## Formation energy, density and mean nearest-neighbour distance of crystals of two elements

The following 15 crystals of two elements were calculated with PBEsol in VASP, and the table reports their formation energy, density and mean nearest-neighbour distance. The mean atomic mass is not a calculated result but follows directly from the chemical formula.

```
crystal	formation energy (eV/atom)	density (g/cm³)	mean atomic mass (u)	mean nearest-neighbour distance (Å)
Ta2N (I4_1/amd)	-0.976	16.0	125	2.15
Hf6O (P-31m)	-0.853	13.7	155	2.24
FeSi (P2_13)	-0.644	6.5	42	2.26
Al2Ni (CdI2 type)	-0.312	4.6	38	2.45
Co7Pt (Fmm2)	-0.022	11.4	76	2.46
Cu3Pt (Pmmm)	-0.094	12.9	96	2.54
V3Si (P6_3/mmc)	-0.324	5.9	45	2.58
Al5Ir (Pmmm)	-0.306	6.1	55	2.66
CrPt5 (Cmmm)	-0.168	19.5	171	2.70
ScCu (CsCl type)	-0.261	5.4	54	2.78
CdAg (CsCl type)	-0.068	10.1	110	2.87
MgAg (P3m1)	-0.063	6.0	66	2.88
In2Au (C2/m)	-0.093	10.7	142	2.95
LaCd (CsCl type)	-0.309	7.3	126	3.34
LaSm (CsCl type)	0.092	7.1	145	3.53
```

Among the crystals listed, CrPt5 has the highest density, at 19.5 g/cm³, while Al2Ni has the lowest, at 4.6 g/cm³. Taken as a whole, the entries with a higher mean atomic mass also show a higher density in most cases.

The trend does not hold for LaSm and Cu3Pt. Although the mean atomic mass of LaSm is higher (145 u compared with 96 u), its density of 7.1 g/cm³ is lower than the 12.9 g/cm³ of Cu3Pt. In LaSm, the atoms are heavier than in Cu3Pt, yet LaSm is the less dense crystal. The reason is the volume per atom, 33.785 Å³ compared with 12.388 Å³, because density is obtained by dividing the mean atomic mass by the volume per atom. With mean atomic masses of 125 u and 126 u, Ta2N and LaCd are nearly alike in this respect, but their densities, 16.0 g/cm³ and 7.3 g/cm³, are clearly apart.